This table holds the calculated density and mean nearest-neighbour distance of 12 crystals that contain bismuth. The calculations were done in GPAW at the PBE+D3(BJ) level. The column with the mean atomic mass needs no calculation, since the formula alone determines it.

\begin{tabular}{lrrrr}
\hline
crystal & structure & density (g/cm³) & mean nearest-neighbour distance (Å) & mean atomic mass (u) \\
\hline
Sc2Bi2Te3S3 & Cm & 6.11 & 2.718 & 99 \\
Bi2Te & P-3m1 & 9.06 & 3.109 & 182 \\
TaBiI & P3m1 & 10.79 & 2.889 & 172 \\
Zn2HgBiP & P4mm & 7.86 & 2.645 & 114 \\
AlCuBi2Se5 & P3m1 & 7.01 & 2.662 & 100 \\
BiSe & wurtzite & 7.99 & 2.881 & 144 \\
CaBiS2F & P4/nmm & 5.21 & 2.510 & 66 \\
InBi & P4/nmm & 9.15 & 3.126 & 162 \\
NbBi2SbF2 & P-6m2 & 9.04 & 2.771 & 112 \\
Bi4AsTe4I & C2/m & 7.85 & 3.063 & 155 \\
Bi8Se3S & P3m1 & 9.03 & 3.000 & 162 \\
TaBiTe4 & Pmn2\_1 & 8.17 & 2.823 & 150 \\
\hline
\end{tabular}

The largest mean nearest-neighbour distance in the table belongs to InBi, with 3.126 Å, and the smallest to CaBiS2F, with 2.510 Å. Crystals with a larger mean nearest-neighbour distance mostly have a higher mean atomic mass as well. Sc2Bi2Te3S3 and Zn2HgBiP go against this tendency. With a mean nearest-neighbour distance of 2.718 Å, Sc2Bi2Te3S3 is above Zn2HgBiP (2.645 Å), while the mean atomic mass of Sc2Bi2Te3S3, 99 u, is lower than that of Zn2HgBiP, 114 u.